### Lattice parameter c and electronic permittivity for crystals of space group Cm that contain nitrogen

Below are 7 crystals of space group Cm that contain nitrogen with their lattice parameter c and electronic permittivity. Each value was computed in VASP 6.6.1 at the PBE level.

| crystal | c (Å) | electronic relative permittivity |
|---|---|---|
| TiSiSN2 | 5.1641 | 7.419 |
| ScAlIn2N4 | 6.0180 | 6.635 |
| ScAl2GaN4 | 5.6188 | 5.567 |
| ScAlN2 | 4.9926 | 5.851 |
| Ti2Si2SN4O | 5.1919 | 6.593 |
| TiSiN2O | 5.2378 | 5.364 |
| Na2LiC3N3O3 | 5.4257 | 2.209 |

The lattice parameter c and the electronic permittivity show no clear relation in this table. Of all entries, TiSiSN2 shows the highest electronic permittivity, 7.419. At the other end is Na2LiC3N3O3, with 2.209. Mean electronic permittivity: 4.722 for the 3 crystals that contain oxygen, 6.368 for the others.